## Calculated surface energy and mean nearest-neighbour distance of films that contain copper

The table that follows reports the surface energy and mean nearest-neighbour distance of 13 films that contain copper, each calculated with MACE-MPA-0 in MACE 0.3.16.

| crystal | crystal structure | film | surface energy (J/m²) | mean nearest-neighbour distance (Å) |
|---|---|---|---|---|
| CuAu5Sn6(100) | C2/m | 6.6 Å | 0.538 | 2.79 |
| Hf2CuPt(110) | P4/mmm | 9.4 Å | 1.407 | 2.73 |
| Al7Cu(010) | Cmmm | 5.8 Å | 0.835 | 2.69 |
| Cu2Ag3(101) | P4/nmm | 11.2 Å | 0.990 | 2.68 |
| CuAg(001) | C2/m | 12.9 Å | 0.893 | 2.62 |
| CuPd(110) | CsCl type | 6.4 Å | 1.327 | 2.59 |
| Al2CuAgTe4(100) | I-42m | 9.1 Å | 0.612 | 2.59 |
| Ti2CuRu(110) | P4/mmm | 4.3 Å | 1.826 | 2.57 |
| CeCu2Ge2(100) | I4/mmm | 6.2 Å | 1.287 | 2.57 |
| CuAu(100) | Pmmn | 5.6 Å | 1.067 | 2.55 |
| CoCu(100) | C2/m | 20.6 Å | 1.570 | 2.44 |
| GaCuS2(11-20) | P3m1 | 5.7 Å | 0.301 | 2.25 |
| CuO(101) | P4_2/mmc | 7.6 Å | 0.525 | 1.88 |

The largest mean nearest-neighbour distance in the table belongs to CuAu5Sn6(100) (2.79 Å), and the smallest belongs to CuO(101) (1.88 Å). Across these crystals, knowing the surface energy says little about the mean nearest-neighbour distance.